### Table: minimum direct gap, formation energy, density and volume per atom of crystals that contain tin

Entries: 7 crystals that contain tin. Columns: minimum direct gap, formation energy, density and volume per atom, as calculated with PBEsol in VASP 6.6.1.

| crystal | structure | minimum direct gap (eV) | formation energy (eV/atom) | density (g/cm³) | volume per atom (Å³) |
|---|---|---|---|---|---|
| CdSn3O4 | P3m1 | 0.693 | -1.089 | 6.1 | 18.161 |
| Fe2SnPbO6 | R3 | 0.409 | -1.335 | 7.5 | 11.807 |
| SiGeSn4O8 | P3m1 | 1.371 | -1.484 | 5.2 | 15.962 |
| SnPbO3 | Pca2_1 | 2.131 | -1.487 | 8.4 | 14.784 |
| K2SiSnCO7 | P2_1/m | 3.320 | -2.061 | 3.1 | 15.508 |
| Mg2SnO4 | Pbam | 2.894 | -2.351 | 4.9 | 11.155 |
| Zr2GeSnO8 | Pmm2 | 0.957 | -2.489 | 6.3 | 10.938 |

CdSn3O4 has the highest formation energy (-1.089 eV/atom), Zr2GeSnO8 the lowest (-2.489 eV/atom). As a rule, though not without exceptions, a crystal with a higher formation energy also has a larger volume per atom. Fe2SnPbO6 and K2SiSnCO7 run against this: Fe2SnPbO6 has the higher formation energy (-1.335 eV/atom against -2.061 eV/atom), yet its volume per atom is smaller, 11.807 Å³ against 15.508 Å³.